The table below lists the band gaps of 10 crystals that contain phosphorus, as calculated with PBE+D3 in VASP 6.6.1. Before the calculations, the structures were relaxed with PBE. The column for mean atomic mass follows from the formula of each crystal and does not depend on the calculations.

```
crystal     structure  mean atomic mass (u)  band gap (eV)
Ga5AsP4         I-4m2                    55           1.25
Al2AsP          P-4m2                    40           1.49
AlInBiP           R3m                    95           0.00
Bi3SbPClO4         Cm                    88           1.02
AlIn3As2P2        R3m                    73           0.28
In5AsP4         I-4m2                    77           0.22
SrHgPBr          Pmm2                   100           0.88
Al3As2P          P3m1                    44           1.42
GaIn3As2P2        R3m                    78           0.00
Al5AsP4         I-4m2                    33           1.52
```

The sequence Al5AsP4 1.52 eV, Ga5AsP4 1.25 eV, In5AsP4 0.22 eV shows the band gap shrinking with each step down the group. A larger band gap is usually accompanied by a lower mean atomic mass in this table. Not every crystal fits. SrHgPBr has a larger band gap than GaIn3As2P2 (0.88 eV against 0.00 eV), but a higher mean atomic mass (100 u against 78 u). Similarly, whereas Bi3SbPClO4 has a larger band gap than AlIn3As2P2 (1.02 eV and 0.28 eV respectively), the mean atomic mass of Bi3SbPClO4 is higher than that of AlIn3As2P2, with values of 88 u and 73 u. A mean band gap of 0.12 eV is found for the 4 entries that contain indium, against 1.26 eV for the rest of the table.